**Data set on crystals of space group F-43m that contain bismuth, with band gaps**

This entry records band gaps of 8 crystals of space group F-43m that contain bismuth. The values were calculated with WC, using FLEUR. These calculations used structures relaxed previously with PBEsol. The mean atomic mass needed no calculation beyond the formula. The band gaps from WC are likely to be smaller than measured band gaps, as is usual for this method.

\begin{tabular}{lrr}
\hline
crystal & mean atomic mass (u) & band gap (eV) \\
\hline
KCaZrBiO6 & 47.5 & 1.632 \\
BaNaZrBiO6 & 55.7 & 1.448 \\
NaHfTiBiO6 & 55.4 & 1.279 \\
KHfTiBiO6 & 57.0 & 1.233 \\
Cu2AuBi & 133.3 & 0.000 \\
AgAu2Bi & 177.7 & 0.000 \\
LiPtRhBi & 128.5 & 0.000 \\
Li2AuBi & 105.0 & 0.000 \\
\hline
\end{tabular}

Where the band gap was larger, the mean atomic mass was mostly lower. BaNaZrBiO6 and NaHfTiBiO6 did not fit the tendency. BaNaZrBiO6 had the larger band gap, 1.448 eV against 1.279 eV, and still the higher mean atomic mass, 55.7 u against 55.4 u.